### Calculated density of states near the Fermi level and formation energy of crystals that contain iridium

Calculations with PBE in SIESTA 5.4.2 provided the density of states near the Fermi level and formation energy of 11 crystals that contain iridium, which are listed in the table below. The column with the mean atomic mass is derived from the formula and not from any calculation.

```
crystal           mean atomic mass (u)  DOS within 0.2 eV of the Fermi level (states/eV per atom)  formation energy (eV/atom)
RhIr (Pmmm)                        148                                                      1.168                       -0.01
Mn3AuIrMo3 (Pm)                    105                                                      1.123                        0.09
InPt2Ir (P4/mmm)                   174                                                      0.804                       -0.11
Cu3IrN (Pm-3m)                      79                                                      0.801                        0.47
Mn6PtIr (P-6m2)                     90                                                      0.783                       -0.16
IrRuSi2 (P2_1)                      87                                                      0.704                       -0.57
PdIrGe (P4/nmm)                    124                                                      0.701                       -0.22
VIr6Re (P-6m2)                     174                                                      0.670                       -0.35
IrRuSi4 (P4/mmm)                    68                                                      0.593                       -0.34
CoIrSi2 (Pmn2_1)                    77                                                      0.448                       -0.57
IrRuSi2 (Pmn2_1)                    87                                                      0.329                       -0.63
```

A crystal with a higher density of states near the Fermi level usually also has a higher formation energy, with some exceptions. IrRuSi2 (P2_1) and IrRuSi4 run against this tendency. IrRuSi2 (P2_1) has the higher density of states near the Fermi level of the two (0.704 states/eV per atom and 0.593 states/eV per atom), while its formation energy is lower (-0.57 eV/atom and -0.34 eV/atom). The mean formation energy is -0.53 eV/atom among the 4 crystals that contain silicon and -0.04 eV/atom among the others.